### Table of band gap and formation energy for crystals that contain oxygen

We calculated the band gap and formation energy of 9 crystals that contain oxygen. The method was PBEsol, and the program was GPAW 26.7.0. The results are in the table. The mean atomic mass in the table followed directly from each formula.

```
crystal	structure	band gap (eV)	formation energy (eV/atom)	mean atomic mass (u)
Mn3Zn2O8	C2/m	0.62	-1.625	33
Ti3WO8	Cmmm	0.00	-2.793	38
HfTi2RuO8	C2/m	0.00	-2.623	42
TiFeSb2O6	Pmm2	0.00	-1.680	44
HfTiRu2O8	P4mm	0.74	-2.015	46
La2AlRuO6	R-3	0.00	-2.754	50
ZrHfW2N4O4	Cm	1.08	-1.735	63
HfWO5	Pmn2_1	0.78	-2.634	63
NaRePb2O6	Fm-3m	1.43	-1.434	72
```

The 4 crystals that contain titanium had a mean band gap of 0.18 eV. The others averaged 0.78 eV. A higher mean atomic mass generally went with a larger band gap. This was a tendency, not a strict rule. An exception appeared with TiFeSb2O6. Its mean atomic mass of 44 u exceeded the 33 u of Mn3Zn2O8. Its band gap of 0.00 eV was nonetheless smaller than that of Mn3Zn2O8, which was 0.62 eV. Band gaps from PBEsol are usually smaller than measured ones.